# Listing of band gap, mean nearest-neighbour distance and density of states near the Fermi level for crystals that contain oxygen

We calculate band gap, mean nearest-neighbour distance and density of states near the Fermi level for 9 crystals that contain oxygen with PBEsol, using VASP, and list them below.

```
crystal	band gap (eV)	mean nearest-neighbour distance (Å)	DOS within 0.2 eV of the Fermi level (states/eV per atom)
Cd2Co3O5 (I-4m2)	0.00	2.00	0.6
PtO2 (P4_2/mnm)	0.00	1.98	0.5
ErTaO4 (I-4m2)	0.00	2.01	1.1
NaAgH2O2 (Pm)	0.00	1.44	0.1
Na3InO2 (Pmmm)	0.00	2.26	0.2
KLaNb2O6 (P4/mmm)	0.00	2.18	0.3
Cd2SeO (R-3m)	0.00	2.52	0.2
ReTcO6 (P4/mmm)	0.00	1.87	0.2
YO (zinc blende)	0.00	2.26	0.8
```

The mean nearest-neighbour distance is largest for Cd2SeO, at 2.52 Å, and smallest for NaAgH2O2, at 1.44 Å. Knowing the density of states near the Fermi level of a crystal here says little about its mean nearest-neighbour distance.